**Listing of ionisation energy, mean nearest-neighbour distance and band gap for films that contain caesium**

We calculate ionisation energy, mean nearest-neighbour distance and band gap for 13 films that contain caesium with r2SCAN, using VASP 6.6.1, and list them below.

| crystal | crystal structure | film | ionisation energy (eV) | mean nearest-neighbour distance (Å) | band gap (eV) |
|---|---|---|---|---|---|
| CsNa2Bi(110) | Heusler | 5.7 Å | 2.1 | 3.292 | 0.369 |
| CsCrCl3(100) | C2/m | 12.4 Å | 3.6 | 2.631 | 0.854 |
| CsAuBr3(100) | I4/mmm | 11.5 Å | 6.4 | 2.732 | 1.083 |
| Cs2O(11-20) | R-3m | 18.6 Å | 2.1 | 2.768 | 1.127 |
| CsAuO(100) | Cmcm | 5.8 Å | 2.7 | 2.284 | 1.864 |
| Cs2PtBr6(110) | Fm-3m | 7.5 Å | 6.7 | 2.757 | 1.887 |
| Cs2S3(100) | Cmc2_1 | 7.6 Å | 4.3 | 2.616 | 2.061 |
| CsLuS2(11-20) | R-3m | 6.0 Å | 4.0 | 2.830 | 2.187 |
| CsAgCl2(001) | Cmcm | 5.5 Å | 5.7 | 2.780 | 3.422 |
| CsBaI3(010) | Pnma | 7.9 Å | 5.7 | 3.465 | 4.014 |
| CsCl(110) | CsCl type | 14.1 Å | 5.7 | 3.554 | 5.157 |
| CsSbF6(11-20) | R-3 | 11.3 Å | 10.0 | 2.045 | 6.221 |
| CsClO4(001) | F-43m | 12.1 Å | 7.4 | 1.756 | 6.307 |

The largest band gap belongs to CsClO4(001) (6.307 eV), the smallest to CsNa2Bi(110) (0.369 eV). Crystals with a higher ionisation energy tend to have a larger band gap as well. Exceptions exist, among them CsAuBr3(100) and CsLuS2(11-20). The ionisation energy of CsAuBr3(100) is higher (6.4 eV versus 4.0 eV), while its band gap is smaller (1.083 eV versus 2.187 eV).